I calculated the lattice parameter a and density of states near the Fermi level of 7 crystals with the rock-salt structure with vdW-DF-C09, using SIESTA, and the values are collected in the table below. Keep in mind that the mean atomic mass is not a computed result. It is fixed by the composition.

```
crystal   a (Å)  DOS within 0.2 eV of the Fermi level (states/eV per atom)  mean atomic mass (u)
GaBi     5.9520                                                      0.582                139.35
InTe     6.2245                                                      0.472                121.21
SnP      5.5702                                                      0.311                 74.84
GaSe     5.5049                                                      0.429                 74.35
NbN      4.4002                                                      0.492                 53.46
ScP      5.2648                                                      0.131                 37.97
TiC      4.3080                                                      0.148                 29.94
```

The spread in density of states near the Fermi level is set by GaBi, at 0.582 states/eV per atom, and ScP, at 0.131 states/eV per atom. There is a loose tendency for crystals with a higher mean atomic mass to have a higher density of states near the Fermi level too. SnP and NbN don't fit the trend. Although SnP has the higher mean atomic mass (74.84 u versus 53.46 u), its density of states near the Fermi level is lower: 0.311 states/eV per atom against 0.492 states/eV per atom.